Here we collect ionisation energy, minimum direct gap and electron affinity of 8 films that contain titanium, each value calculated with PBE+U using SIESTA 5.4.2. The structures come from an earlier relaxation with PBEsol, a different method from the one used here.

| crystal | crystal structure | film | ionisation energy (eV) | minimum direct gap (eV) | electron affinity (eV) |
|---|---|---|---|---|---|
| TiO2(110) | rutile | 13.0 Å | 7.22 | 2.42 | 4.8 |
| Sr2HfTiO6(100) | I4/m | 8.4 Å | 5.88 | 3.27 | 2.6 |
| Ti5S2O8(001) | – | 12 Å, S at the surface | 6.58 | 1.24 | 5.3 |
| TiGeO4(010) | Cmmm | 12.9 Å | 7.62 | 1.70 | 5.9 |
| Sr2ZrTiO6(100) | I4/m | 5.6 Å | 5.05 | 3.93 | 1.1 |
| Ti5Se2O8(001) | – | 12 Å, Se at the surface | 6.01 | 0.75 | 5.3 |
| HfTiO4(100) | C2/m | 10.0 Å | 5.61 | 2.50 | 3.3 |
| ZrTiO4(100) | C2/m | 15.2 Å | 5.57 | 2.34 | 3.4 |

Among these crystals, Sr2ZrTiO6(100) shows the largest minimum direct gap (3.93 eV), while Ti5Se2O8(001) shows the smallest (0.75 eV). We see a general tendency for a larger electron affinity to go with a smaller minimum direct gap. Not every pair follows the pattern. For TiGeO4(010) and Ti5Se2O8(001), the electron affinities are 5.9 eV and 5.3 eV, so TiGeO4(010) has the larger electron affinity, yet the minimum direct gaps are 1.70 eV and 0.75 eV, and the minimum direct gap of TiGeO4(010) is the larger one.